**Palladium vacancies: outward shift of the neighbours and maximum shift of a host atom**

For 11 palladium vacancies, the table reports the outward shift of the neighbours and maximum shift of a host atom. These are calculated values: the unnamed code was used with PBEsol throughout.

```
crystal   crystal structure                                                                 defect  mean outward shift of neighbours (Å)  max. shift of a host atom (Å)
Pd                   I4/mmm    Pd vacancy, +1% biaxial strain in the (001) plane, cell of 26 atoms                                -0.041                           0.04
CuPd7                 Fm-3m                  Pd vacancy (next to 2 Cu and 10 Pd), cell of 31 atoms                                -0.045                           0.06
NbCuPd6              P4/mmm                   Pd vacancy (next to 4 Nb and 8 Pd), cell of 31 atoms                                -0.054                           0.06
FePd3            Cu3Au type                                           Pd vacancy, cell of 31 atoms                                -0.049                           0.07
Fe6PdPt              P4/mmm                                           Pd vacancy, cell of 31 atoms                                -0.068                           0.07
CoNi9Pd2             P4/mmm                                           Pd vacancy, cell of 47 atoms                                -0.071                           0.08
MnPd2                  Pnma                             Pd vacancy (site 2 of 2), cell of 23 atoms                                -0.035                           0.08
PdPtW                  Imm2  Pd vacancy, −1.2% biaxial strain in the (001) plane, cell of 26 atoms                                -0.035                           0.09
ScPd7As2             I4/mmm                            Pd vacancy (10-fold site), cell of 29 atoms                                -0.028                           0.09
Pd2Te3                  R-3                             Pd vacancy (8-fold site), cell of 39 atoms                                -0.107                           0.22
Pd6Si2Ge                 P3                             Pd vacancy (4-fold site), cell of 26 atoms                                -0.080                           0.23
```

The largest maximum shift of a host atom in the table belongs to the Pd vacancy in Pd6Si2Ge, at 0.23 Å. The smallest belongs to the Pd vacancy in Pd, at 0.04 Å. The maximum shift of a host atom does not follow the outward shift of the neighbours in any clear way here.